# Calculated formation energy, mean nearest-neighbour distance, density and maximum zone-centre phonon frequency without LO shift of crystals that contain zinc

The table below lists the formation energy, mean nearest-neighbour distance, density and maximum zone-centre phonon frequency without LO shift of 12 crystals that contain zinc, calculated with MACE-MPA-0+D3(BJ) in MACE 0.3.16.

| crystal | formation energy (eV/atom) | mean nearest-neighbour distance (Å) | density (g/cm³) | max. phonon at Γ, no LO shift (cm⁻¹) |
|---|---|---|---|---|
| Zn5Ge3O8 (Pm) | -1.369 | 1.9220 | 5.087 | 628 |
| Zn2AlGa3O8 (R-3m) | -2.201 | 1.9601 | 5.669 | 679 |
| MgZnCdO3 (Cm) | -1.845 | 2.0130 | 5.188 | 522 |
| ZnSnO3 (P2/c) | -1.622 | 2.0171 | 6.779 | 631 |
| ZnSnO2 (P4/nmm) | -1.346 | 2.0722 | 6.037 | 531 |
| Zn3Be2Se2S3 (R3m) | -0.807 | 2.2631 | 4.187 | 550 |
| Cs2Zn3SeN2 (P6/mmm) | -0.113 | 2.4161 | 4.164 | 724 |
| Zn3Hg3SeS5 (P3m1) | -0.476 | 2.4172 | 6.223 | 322 |
| ZnSnSe2 (R3m) | -0.420 | 2.5500 | 5.306 | 220 |
| Mg3Zn2Pb3S8 (C2/m) | -0.933 | 2.5841 | 5.474 | 330 |
| ZnPbTeSe (R3m) | -0.315 | 2.6829 | 6.147 | 194 |
| MgZnCd2Te4 (P3m1) | -0.462 | 2.7547 | 5.183 | 264 |

With a formation energy of -0.113 eV/atom, Cs2Zn3SeN2 stands at the top of the set. Zn2AlGa3O8 stands at the bottom, with -2.201 eV/atom. In the majority of cases, the crystals of larger mean nearest-neighbour distance are also those of higher formation energy. An exception is Mg3Zn2Pb3S8. Its mean nearest-neighbour distance (2.5841 Å) is larger than that of Cs2Zn3SeN2 (2.4161 Å), yet its formation energy, -0.933 eV/atom, is lower than the -0.113 eV/atom of Cs2Zn3SeN2. The mean formation energy is -1.677 eV/atom for the 5 entries that contain oxygen and -0.504 eV/atom for all other entries.